## Maximum atomic spin moments of crystals of four elements: calculated values

Calculations were carried out with VASP 6.6.1 at the r2SCAN level for 14 crystals of four elements. The maximum atomic spin moments obtained are listed below. All structures had been relaxed previously, using PBE+U. The column for the mean atomic mass is given by the formula and does not depend on the calculations.

| crystal | mean atomic mass (u) | max. spin moment of an atom (μB) |
|---|---|---|
| K2MnCdF6 (P4/mmm) | 35.95 | 4.6 |
| KTi3FeO8 (Cm) | 28.20 | 4.1 |
| InFeHg4O7 (P6_3/mmc) | 83.46 | 4.0 |
| Sr2FeNiO5 (Fmm2) | 41.09 | 3.9 |
| Fe3Bi4O6F6 (I-43m) | 63.87 | 3.7 |
| MgMnBO4 (Ccc2) | 22.01 | 3.7 |
| Na2FeSe2O8 (C2/c) | 29.83 | 3.7 |
| K4SrFe3F12 (R-3m) | 31.98 | 3.7 |
| MgZnCrO4 (P4_322) | 29.38 | 2.1 |
| Na2NiSbF7 (Imma) | 32.67 | 1.8 |
| Ca2VO3F (P4/nmm) | 28.30 | 1.7 |
| BaLa3Ni2O8 (Amm2) | 57.10 | 1.5 |
| Na3LiV2O6 (C2/c) | 22.82 | 1.1 |
| K2LaV2O7 (P2_1/m) | 35.92 | 0.9 |

Among the crystals listed, the maximum atomic spin moment is largest for K2MnCdF6, at 4.6 μB, and smallest for K2LaV2O7, at 0.9 μB. No clear relation between the mean atomic mass and the maximum atomic spin moment is apparent in this table. Averaged over the 3 crystals that contain vanadium, the maximum atomic spin moment is 1.2 μB. For the remaining crystals, the average is 3.3 μB. For Na2FeSe2O8 and MgZnCrO4, the mean atomic mass is nearly identical (29.83 u and 29.38 u), but the maximum atomic spin moment differs markedly (3.7 μB and 2.1 μB). Calculations of this kind do not establish that every crystal listed can be made. Some of them exist only on paper.